For 15 crystals of three elements, the volume per atom and density were computed with PBE. The program used was the unnamed code. The table summarises the results. Unlike the other columns, the mean atomic mass does not come from the calculations but from the formula of each crystal.

| crystal | volume per atom (Å³) | density (g/cm³) | mean atomic mass (u) |
|---|---|---|---|
| Ag8SnSe6 (Pmn2_1) | 24.1 | 6.699 | 97.03 |
| Rb2NiO2 (I4/mmm) | 23.7 | 3.660 | 52.33 |
| GaAlAs2 (P3m1) | 23.6 | 4.337 | 61.64 |
| MgRuSn4 (I4/mcm) | 22.3 | 7.461 | 100.04 |
| LaAu2Si2 (I4/mmm) | 19.8 | 9.865 | 117.80 |
| Zr4Al3Ga (Pmmm) | 19.2 | 5.569 | 64.45 |
| Na2PtC2 (P-3m1) | 18.8 | 4.683 | 53.02 |
| DyMnSi (Pnma) | 17.7 | 7.677 | 81.84 |
| SrCu4As2 (R-3m) | 17.3 | 6.750 | 70.24 |
| BiPO4 (Pbcn) | 12.7 | 6.650 | 50.66 |
| ZnNi2Ge (Heusler) | 12.3 | 8.627 | 63.85 |
| ScAlN2 (Pmn2_1) | 12.2 | 3.397 | 24.99 |
| NiGeC (half-Heusler) | 12.0 | 6.585 | 47.78 |
| Ta7NbC8 (C2/m) | 11.2 | 13.469 | 90.98 |
| ScAlO3 (cubic perovskite) | 9.7 | 4.116 | 23.99 |

Broadly speaking, the density increases with the mean atomic mass in this set, so that a higher mean atomic mass generally means a higher density. The tendency does not hold for every pair. Compare Ag8SnSe6 and ZnNi2Ge: Ag8SnSe6 has the higher mean atomic mass (97.03 u against 63.85 u), while its density is lower (6.699 g/cm³ against 8.627 g/cm³).

Ag8SnSe6 is less dense than ZnNi2Ge even though its atoms are heavier. The reason is that they take up more room, with a volume per atom of 24.1 Å³ against 12.3 Å³. Density is the mean atomic mass divided by the volume per atom, so the larger volume more than offsets the heavier atoms. If we separate the 4 crystals that contain aluminium from the rest, we find an average density of 4.355 g/cm³ for this group and 7.466 g/cm³ for the remaining crystals. Among these crystals, the density is highest for Ta7NbC8 and lowest for ScAlN2, with values of 13.469 g/cm³ and 3.397 g/cm³ respectively.